We calculated densities for 13 crystals that contain selenium. The method was r2SCAN+rVV10 and the program was VASP. The results are collected in the table below. The mean atomic mass is not a calculated result. It follows directly from the formula of each crystal.

```
crystal      structure  density (g/cm³)  mean atomic mass (u)
H2SeC6S2I2         P-1              3.4                 36.23
CaSe         rock salt              3.8                 59.52
NiSe          P4_2/mmc              6.2                 68.83
Ge4Se3S             Cc              5.1                 69.94
TiTeSe           P-6m2              5.6                 84.81
GeSnSe2         P2_1/c              5.7                 87.32
WMoTeSeS2         P3m1              7.5                 91.75
Mo4Te6SeS         P3m1              7.3                105.04
SnPb2Se2S         Immm              7.3                120.52
Hg2SeS            P3m1              7.7                128.05
Pb2Bi2Se5        P-3m1              7.8                136.36
HgPbSe2          P-4m2              6.9                141.43
Bi3SbTe4Se2         Pm              7.2                141.70
```

Most crystals with a higher mean atomic mass also have a higher density. This is a tendency, not a strict rule. HgPbSe2 and WMoTeSeS2 go against this tendency. HgPbSe2 has the higher mean atomic mass of the two (141.43 u and 91.75 u), but its density of 6.9 g/cm³ is lower than that of WMoTeSeS2, which is 7.5 g/cm³. Although HgPbSe2 has the heavier atoms, it is the less dense crystal. This follows from the volume per atom, which is 34.10 Å³ for HgPbSe2 but only 20.38 Å³ for WMoTeSeS2. Dividing mass by volume, the extra room gives HgPbSe2 the lower density. Of the crystals in the table, 3 contain lead. These have a mean density of 7.3 g/cm³. The other crystals have a mean of 6.0 g/cm³. Pb2Bi2Se5 has the highest density in the table, 7.8 g/cm³. At the other end, H2SeC6S2I2 has the lowest density, 3.4 g/cm³.